For 10 crystals that contain oxygen the bulk modulus and Young's modulus were computed with MACE-MPA-0, using MACE 0.3.16, and the results are listed below.

```
crystal	bulk modulus (GPa)	Young's modulus (GPa)
NbRuO4 (P2_1/c)	207	167.4
HfO2 (Pbca)	176	190.7
AlInCO (P3m1)	123	124.3
La2LuInO6 (R3)	121	116.9
LaLuO3 (C2/m)	119	93.7
Sr2Li2Mg2O5 (P-3m1)	100	138.5
Y2SeO2 (P-3m1)	91	138.0
Li4AlGa3O8 (C2)	87	116.5
CuBiO2 (Pnma)	78	49.7
Bi6Sb2AsPCl2O8 (P1)	25	39.6
```

If you compare bulk moduli and Young's moduli, the crystals with the higher bulk moduli mostly also have the higher Young's moduli. AlInCO goes against this. Its bulk modulus is higher than that of Sr2Li2Mg2O5 (123 GPa against 100 GPa), yet its Young's modulus is lower (124.3 GPa against 138.5 GPa). HfO2 has the highest Young's modulus, at 190.7 GPa, while Bi6Sb2AsPCl2O8 has the lowest, at 39.6 GPa.